## Calculated densities of states near the Fermi level of crystals that contain nitrogen

This table gives densities of states near the Fermi level for 14 crystals that contain nitrogen. None of these values are measured. They come from PBE calculations carried out in Elk. No calculation was needed for the mean atomic mass, since it follows from the formula.

| crystal | structure | mean atomic mass (u) | DOS within 0.2 eV of the Fermi level (states/eV per atom) |
|---|---|---|---|
| Zr2MoN3 | P-3m1 | 53.4 | 0.52 |
| ZrHf4N5 | R-3m | 87.5 | 0.31 |
| TaNb2CN2 | Immm | 67.8 | 0.44 |
| AlIn3Sb3N | Pmm2 | 93.8 | 0.21 |
| GaInAsN | R3m | 68.4 | 0.30 |
| TiN | rock salt | 30.9 | 0.42 |
| TiMoN | Pmn2_1 | 52.6 | 0.55 |
| YSc3N | Pm-3m | 47.6 | 1.72 |
| Ti3CN2 | P-3m1 | 30.6 | 0.39 |
| ZrHfN2 | P4/mmm | 74.4 | 0.31 |
| HfWN2 | P-6m2 | 97.6 | 0.23 |
| TaN | WC type | 97.5 | 0.03 |
| ZrHfN2 | P-6m2 | 74.4 | 0.28 |
| HfTiN2 | P4/nmm | 63.6 | 0.40 |

The density of states near the Fermi level is highest for YSc3N (1.72 states/eV per atom) and lowest for TaN (0.03 states/eV per atom). The mean atomic mass and the density of states near the Fermi level tend to move in opposite directions here: a higher mean atomic mass usually comes with a lower density of states near the Fermi level. Compare Zr2MoN3 with Ti3CN2. Although Zr2MoN3 has the higher mean atomic mass (53.4 u versus 30.6 u), its density of states near the Fermi level of 0.52 states/eV per atom is higher than the 0.39 states/eV per atom of Ti3CN2.